Table of ionisation energy and band gap for films with (001) faces that contain oxygen

The table lists the ionisation energy and band gap of 14 films with (001) faces that contain oxygen, calculated with revTPSS in VASP. Prior to these calculations, the structures had been relaxed with PBEsol.

```
crystal       crystal structure                    film  ionisation energy (eV)  band gap (eV)
ZnSn2O5(001)               Cmcm                   5.1 Å                    6.01           0.26
GeO2(001)                rutile                   7.2 Å                    7.05           0.78
SnO2(001)                rutile                   6.4 Å                    6.92           1.02
SnSO(001)                 P2_13                  11.5 Å                    6.28           1.20
MgZnO2(001)                   –  8 Å, Zn at the surface                    4.90           1.46
TiO2(001)              P4_2/mnm                   7.4 Å                    5.63           1.71
Ba2ZnO3(001)               C2/c                  18.7 Å                    4.08           2.64
TaInO4(001)                   –   8 Å, O at the surface                    6.58           2.80
Ba2HfO4(001)             I4/mmm                   6.7 Å                    3.66           2.81
HfO2(001)                rutile                   8.0 Å                    5.17           3.44
MgO(001)                      –  8 Å, Mg at the surface                    5.20           3.80
ZrHfO4(001)              P2_1/c                  10.7 Å                    6.54           3.80
LiAlO2(001)            P4_12_12                   7.8 Å                    6.30           3.96
NaClO3(001)              P2_1/m                   6.2 Å                    6.78           5.69
```

For the crystals listed, the ionisation energy shows no clear dependence on the band gap.